We calculated the volume per atom, density and band gap of 9 crystals of space group Imm2 with PBE. The calculations used the unnamed code. The table gives the results. Mean atomic masses are taken from the formula alone.

| crystal | volume per atom (Å³) | mean atomic mass (u) | density (g/cm³) | band gap (eV) |
|---|---|---|---|---|
| Cd2S5 | 29.1 | 55.02 | 3.13 | 0.0 |
| Al3Ga2As5 | 23.6 | 59.50 | 4.19 | 1.1 |
| SiGe5 | 23.0 | 65.21 | 4.70 | 0.1 |
| Si5Ge | 20.9 | 35.51 | 2.82 | 0.6 |
| Zn2Be3Se5 | 19.7 | 55.27 | 4.67 | 2.4 |
| Zn5S3O2 | 16.6 | 45.51 | 4.54 | 0.7 |
| KCaHfSbO6 | 13.5 | 47.54 | 5.83 | 3.1 |
| AlGa2N3 | 11.4 | 34.74 | 5.07 | 2.3 |
| NiO | 11.3 | 37.35 | 5.51 | 0.0 |

Volume per atom and density mostly run in opposite directions. A larger volume per atom usually comes with a lower density. Compare Al3Ga2As5 with Si5Ge. The volume per atom of Al3Ga2As5 is larger, at 23.6 Å³ against 20.9 Å³. But its density is higher, at 4.19 g/cm³ against 2.82 g/cm³. Heavier atoms make Al3Ga2As5 denser than Si5Ge. The mean atomic mass is 59.50 u for Al3Ga2As5 and 35.51 u for Si5Ge. This more than offsets the larger volume per atom of Al3Ga2As5. The 3 crystals that contain oxygen have a mean density of 5.29 g/cm³. The others have a mean of 4.10 g/cm³. Volumes from PBE tend to be slightly too large, so densities come out slightly too low.